### Formation energy and volume per atom across crystals of space group Pm

I ran PBE calculations in SIESTA for 15 crystals of space group Pm. The table gives their formation energy and volume per atom. The mean atomic mass was not calculated. It is read off from the formula of each crystal.

```
crystal        mean atomic mass (u)  formation energy (eV/atom)  volume per atom (Å³)
Pt5RuSiGe2                    138.9                       -0.33                  15.6
CdHg5Se6                      132.4                       -0.35                  31.3
Pd4Pt2SiGe2                   109.9                       -0.52                  15.4
Mg4CuBi2Sb3                    94.4                       -0.02                  30.4
Ni4CuAgSn2                     80.5                        0.00                  14.3
Co3PdGe4                       71.7                       -0.19                  14.2
TiNi2PdGe4                     70.3                       -0.23                  15.6
Ni2PdPtSi4                     66.4                       -0.53                  13.8
CoNi6IrSi4Ge4                  62.9                       -0.38                  13.3
Mg5Zn5AgAu                     62.8                       -0.01                  18.3
Si4GeSn2C                      54.3                        0.31                  21.9
Co2Ni2Si3Ge                    49.0                       -0.41                  12.5
Ni3RuSi4                       48.7                       -0.53                  12.7
Ti4CoNi3Si4                    44.9                       -0.83                  13.3
Si4Ge3C                        42.8                        0.30                  19.1
```

- For volume per atom, CdHg5Se6 is at the top with 31.3 Å³. Co2Ni2Si3Ge is at the bottom with 12.5 Å³.
- Crystals with a larger volume per atom mostly have a higher formation energy as well. It is a tendency, not a strict rule.
- Compare CdHg5Se6 with Ni4CuAgSn2. CdHg5Se6 has the larger volume per atom of the two, 31.3 Å³ against 14.3 Å³. Its formation energy is still lower, -0.35 eV/atom against 0.00 eV/atom.
- The mean volume per atom is 13.6 Å³ for the 7 crystals that contain nickel. It is 20.8 Å³ for all others.